Each row of the table is one of 8 point defects in crystals that contain molybdenum, with its distance to the site's neighbours and change in volume per atom as obtained from PET-OMat-S+D3(BJ) calculations in UPET 0.3.1.

| crystal | crystal structure | defect | mean distance to neighbours (Å) | change in volume (%) |
|---|---|---|---|---|
| Mo4Se3S5 | Cm | 25% Sc | 2.553 | 3.358 |
| MoSe2 | P6_3/mmc | Fe-doped, −3% biaxial strain in the (0001) plane, cell of 24 atoms | 2.437 | −0.594 |
| Mo2TeS3 | Cm | P-doped, cell of 24 atoms | 2.457 | −2.156 |
| WMoSe4 | P-6m2 | 6.25% Cl | 2.469 | −0.289 |
| MoS2 | P6_3/mmc | 25% Hf | 2.487 | 4.569 |
| WMoTe2Se2 | P3m1 | Sb-doped, cell of 24 atoms | 2.845 | 3.379 |
| W3MoSe5S3 | P3m1 | P-doped, cell of 36 atoms | 2.434 | −0.526 |
| WMoTeS3 | P3m1 | In-doped, cell of 24 atoms | 2.559 | 2.530 |

At 2.845 Å, the distance to the site's neighbours of Sb-doped WMoTe2Se2 is the largest in this set, while P-doped W3MoSe5S3 has the smallest distance to the site's neighbours, 2.434 Å. The change in volume per atom mostly follows the distance to the site's neighbours, so that a larger distance to the site's neighbours tends to come with a larger change in volume per atom. P-doped W3MoSe5S3 and P-doped Mo2TeS3 are one counterexample. The distance to the site's neighbours of P-doped Mo2TeS3 (2.457 Å) is larger than that of P-doped W3MoSe5S3 (2.434 Å), but the change in volume per atom of P-doped Mo2TeS3 (−2.156 %) is smaller than that of P-doped W3MoSe5S3 (−0.526 %). Taken together, the 3 crystals in the table that contain tellurium have a mean distance to the site's neighbours of 2.620 Å. For the other crystals, the mean is 2.476 Å.